# Mean nearest-neighbour distance, lattice parameter b and density of crystals of space group Pnma that contain copper

Calculations with r2SCAN in VASP 6.6.1 were carried out for 11 crystals of space group Pnma that contain copper, and the resulting mean nearest-neighbour distance, lattice parameter b and density are collected in the table. No calculation is needed for the mean atomic mass, which is fixed by the formula of each crystal.

| crystal | mean nearest-neighbour distance (Å) | b (Å) | mean atomic mass (u) | density (g/cm³) |
|---|---|---|---|---|
| Ca2Cu | 3.03 | 4.09 | 47.90 | 2.8 |
| CuAsS | 2.27 | 3.77 | 56.84 | 4.9 |
| CuSbS2 | 2.33 | 3.79 | 62.36 | 5.0 |
| CuPSe | 2.22 | 3.72 | 57.83 | 5.0 |
| CuAsO | 1.88 | 3.52 | 51.49 | 5.8 |
| YCu | 2.73 | 4.49 | 76.23 | 5.9 |
| CuSbSe2 | 2.45 | 3.99 | 85.81 | 5.9 |
| CuAsTe | 2.41 | 4.20 | 88.69 | 6.0 |
| CuAgS | 2.32 | 3.99 | 67.83 | 6.3 |
| LaCu | 2.78 | 4.63 | 101.23 | 6.8 |
| Cu2Ge | 2.56 | 3.73 | 66.57 | 8.5 |

The highest density in the table is found for Cu2Ge (8.5 g/cm³), and the lowest density for Ca2Cu (2.8 g/cm³). Where a crystal has a higher density than another, its mean atomic mass is in most cases higher as well.

An exception is found for Cu2Ge and CuSbSe2: Cu2Ge has the higher density of the two (8.5 g/cm³ against 5.9 g/cm³), yet its mean atomic mass is lower (66.57 u against 85.81 u). For CuSbSe2, the mean atomic mass is higher than for Cu2Ge, yet the density is lower. This follows from the volumes per atom, 24.01 Å³ for CuSbSe2 against 13.04 Å³ for Cu2Ge: density is mean atomic mass divided by volume per atom, and the volume ratio exceeds the mass ratio.